Results for crystals that contain nitrogen: Young's modulus, elastic constant C44 and density

This table holds Young's modulus, elastic constant C44 and density of 19 crystals that contain nitrogen, all worked out by calculation in the unnamed code with r2SCAN.

```
crystal             Young's modulus (GPa)  C44 (GPa)  density (g/cm³)
Ta2WCN2 (P3m1)                      630.0        259             15.2
NbMoCN (P3m1)                       495.2        256              8.4
Ta2VN3 (P-6m2)                      612.8        240             12.5
WMo3N4 (P-6m2)                      585.4        237             10.9
Nb4Si2CN (P-3m1)                    263.1        188              6.8
Hf2VCN2 (P3m1)                      424.6        187             11.3
TaW2N3 (P-62m)                      504.0        145             15.8
InAlN2 (R-3m)                       348.1        128              6.8
WN (WC type)                        472.4        128             16.1
HfV3N4 (P4/mmm)                     398.6        128              8.4
Ga2InN3 (P-3m1)                     317.6        120              7.9
ZrHfCN (P3m1)                       377.0        114             10.0
Sn3N4 (I-43d)                       123.8         83              6.6
TaMoN (P3m1)                        247.2         82             12.5
TaSN (P4/nmm)                       211.8         58              9.8
Zr3N4 (I-43d)                        68.2         46              4.9
In6AsN5 (P31m)                      127.7         42              6.7
Li5ZrAs2N (P4/mmm)                  114.5         38              3.5
MgZrN2 (P3m1)                       195.2         37              4.7
```

Ta2WCN2 has the highest elastic constant C44 in the table, at 259 GPa, and MgZrN2 the lowest, at 37 GPa. The tendency is for the elastic constant C44 to be higher in crystals whose Young's modulus is higher. One exception: WN has a higher Young's modulus than Nb4Si2CN, 472.4 GPa against 263.1 GPa, but a lower elastic constant C44, 128 GPa against 188 GPa. Taking the 4 crystals that contain zirconium, the elastic constant C44 averages 59 GPa, against 152 GPa for the remainder.